I ran r2SCAN+D3(BJ) calculations in VASP for 11 crystals of space group P4/mmm, and the table gives the density, band gap and volume per atom that came out of them. I did not calculate the mean atomic mass. It comes directly from the chemical formula.

```
crystal     density (g/cm³)  band gap (eV)  mean atomic mass (u)  volume per atom (Å³)
SrCaH4                 2.47            0.6                 21.96                 14.73
K2CdCl2F2              2.83            4.1                 42.79                 25.09
Al2SbP                 4.37            0.0                 51.67                 19.65
Na4SrTe2F2             2.86            0.9                 52.53                 30.47
K2CdBr2F2              3.43            3.6                 55.49                 26.84
HgPbF6                 5.20            0.0                 65.22                 20.84
K2CdI2F2               3.81            3.1                 68.91                 30.04
Sr2SeS                 4.12            2.7                 71.57                 28.81
Ba2TeS                 4.70            2.1                108.58                 38.32
GaInTe2                6.67            0.0                109.94                 27.38
Te                     6.68            0.0                127.60                 31.72
```

The largest volume per atom in the table belongs to Ba2TeS, at 38.32 Å³, and the smallest to SrCaH4, at 14.73 Å³. A higher mean atomic mass usually goes with a larger volume per atom here. The tendency does not hold for GaInTe2 and Na4SrTe2F2. The mean atomic mass of GaInTe2 is 109.94 u and that of Na4SrTe2F2 is 52.53 u, but the volume per atom of GaInTe2, 27.38 Å³, is smaller than the 30.47 Å³ of Na4SrTe2F2. These calculations cannot tell us whether every one of these crystals can actually be made. Some are known only on paper.